Table of elastic constant C12, Debye temperature and effective electron mass for crystals that contain beryllium

This table holds elastic constant C12, Debye temperature and effective electron mass for 18 crystals that contain beryllium. The values come from PBE calculations in VASP.

```
crystal             C12 (GPa)  elastic Debye temperature (K)  electron mass (mₑ)
ZnBeS2 (I-42d)             60                         478.89               0.404
ZnBeCdS3 (P3m1)            45                         328.14               0.201
Mg2BeCd2Te5 (R3m)          27                         180.30               0.132
Zn6BeCdS8 (P-42m)          55                         348.27               0.185
BeCdSeS (P3m1)             42                         270.38               0.156
Zn2Be2SeS3 (P3m1)          49                         408.15               0.239
BeHgS2 (R3m)               40                         268.71               0.140
Zn2BeSeS2 (P3m1)           46                         361.85               0.185
Be2Hg2SeS3 (P3m1)          40                         246.52               0.106
LiBeAs (P6_3/mmc)          49                         436.24               0.262
BaBe3O4 (P-62c)            90                         625.80               0.480
Be3HgS4 (P3m1)             45                         407.47               0.345
Be2Cd2Te3Se (R3m)          28                         223.27               0.126
Zn4BeSe5 (I-4m2)           27                         292.33               0.121
ZnBe3Se4 (P-43m)           50                         387.76               0.437
Be2HgTe2Se (I-4m2)         23                         238.53               0.099
BeCd2Te2Se (P3m1)          28                         192.82               0.088
BeCdSi2P4 (I-4)            56                         491.65               0.354
```

Crystals with a higher Debye temperature mostly have a larger effective electron mass. One exception: Be2Hg2SeS3 has a higher Debye temperature than Mg2BeCd2Te5 (246.52 K against 180.30 K), while its effective electron mass is smaller (0.106 mₑ against 0.132 mₑ). Averaged over the 4 crystals that contain tellurium, the effective electron mass is 0.111 mₑ. The remaining crystals average 0.258 mₑ.